For 10 crystals of four elements, we calculated the density and mean nearest-neighbour distance with SevenNet-l3i5, using SevenNet, and collect the results here. Unlike the other columns, the mean atomic mass follows directly from the formula.

| crystal | density (g/cm³) | mean atomic mass (u) | mean nearest-neighbour distance (Å) |
|---|---|---|---|
| ZnHg2Te2Se (I-4m2) | 6.9 | 133 | 2.715 |
| ZrMnIrSi (F-43m) | 10.4 | 92 | 2.666 |
| CdHgTeS (P3m1) | 6.2 | 118 | 2.645 |
| ScGa2InSe6 (P-3m1) | 4.9 | 77 | 2.589 |
| AlGa3In2As6 (P3m1) | 4.9 | 76 | 2.522 |
| TaWMo2As4 (P-6m2) | 8.7 | 107 | 2.452 |
| ZrNbSiC (R3m) | 6.1 | 56 | 2.365 |
| NbWCN (Cm) | 11.5 | 76 | 2.192 |
| TaFePb2O6 (Fm-3m) | 9.4 | 75 | 2.176 |
| Li4YTaO6 (C2) | 5.2 | 33 | 2.064 |

Of all entries, ZnHg2Te2Se has the largest mean nearest-neighbour distance, at 2.715 Å, and Li4YTaO6 the smallest, at 2.064 Å. Crystals with a larger mean nearest-neighbour distance tend to have a higher mean atomic mass as well. Compare ScGa2InSe6 and TaWMo2As4: ScGa2InSe6 has the larger mean nearest-neighbour distance, 2.589 Å against 2.452 Å, yet its mean atomic mass of 77 u is lower than the 107 u found for TaWMo2As4. These results say nothing about whether each crystal can be made, and some are known only on paper.